Calculated entropy at 298 K, density and elastic constant C44 of crystals of three elements

This table gives the entropy at 298 K, density and elastic constant C44 for 10 crystals of three elements. The values come from calculations with PET-OMAD-S, done in UPET.

| crystal | entropy at 298 K (J/(K·mol of atoms)) | density (g/cm³) | C44 (GPa) |
|---|---|---|---|
| NbAlIr2 (P4/mmm) | 32 | 14.454 | 138 |
| TaCo2Rh (P4/mmm) | 30 | 13.345 | 183 |
| NbCo2Rh (P4/mmm) | 29 | 10.406 | 175 |
| YInCu2 (Heusler) | 40 | 7.862 | 44 |
| LaNi2P2 (I4/mmm) | 31 | 7.082 | 84 |
| CdSnSe2 (R-3m) | 47 | 6.642 | 29 |
| MgZnSn (half-Heusler) | 37 | 5.426 | 25 |
| In2CdS4 (I-4) | 34 | 4.411 | 24 |
| GaAlP2 (P-4m2) | 24 | 3.245 | 57 |
| KMgF3 (cubic perovskite) | 25 | 3.144 | 44 |

The elastic constant C44 ranges from 24 GPa for In2CdS4 to 183 GPa for TaCo2Rh. The density and the elastic constant C44 tend to rise together. Where the density is higher, the elastic constant C44 is mostly higher too. CdSnSe2 does not fit the pattern when set beside GaAlP2. Its density is higher (6.642 g/cm³ against 3.245 g/cm³). Its elastic constant C44 is lower (29 GPa against 57 GPa).